### Elastic constant C44 and density across a set of crystals that contain sulfur

The table below lists the elastic constant C44 and density of 17 crystals that contain sulfur. All values were calculated with r2SCAN in VASP.

| crystal | structure | C44 (GPa) | density (g/cm³) |
|---|---|---|---|
| BeS | zinc blende | 86.18 | 2.36 |
| Mg2AlCuS4 | I-42m | 35.42 | 2.72 |
| Cs4TeS | R-3m | 5.40 | 3.64 |
| NbAg3S4 | P-43m | 7.20 | 4.10 |
| MgCdS2 | P-3m1 | 18.48 | 4.36 |
| BeAg2GeS4 | I-42m | 29.96 | 4.48 |
| CdS | zinc blende | 25.79 | 4.71 |
| InAgS2 | I-42d | 21.04 | 4.84 |
| CrAgS2 | R3m | 21.80 | 5.08 |
| Cd3Se2S | I-4m2 | 23.11 | 5.27 |
| Ba2AlOsS6 | Fm-3m | 38.71 | 5.27 |
| TaS4 | P4/mcc | 44.91 | 5.47 |
| In4SeC2S | I-4 | 54.55 | 5.76 |
| MgHg3Se2S2 | R3m | 13.26 | 6.53 |
| HgPb2TeS2 | P3m1 | 13.54 | 7.13 |
| Hg2TeS | I-42d | 22.05 | 7.63 |
| Hg6Se5S | R3 | 11.31 | 7.76 |

In this table, there is no clear relation between the density and the elastic constant C44. Of the crystals in the table, BeS has the highest elastic constant C44, at 86.18 GPa, and Cs4TeS has the lowest elastic constant C44, at 5.40 GPa.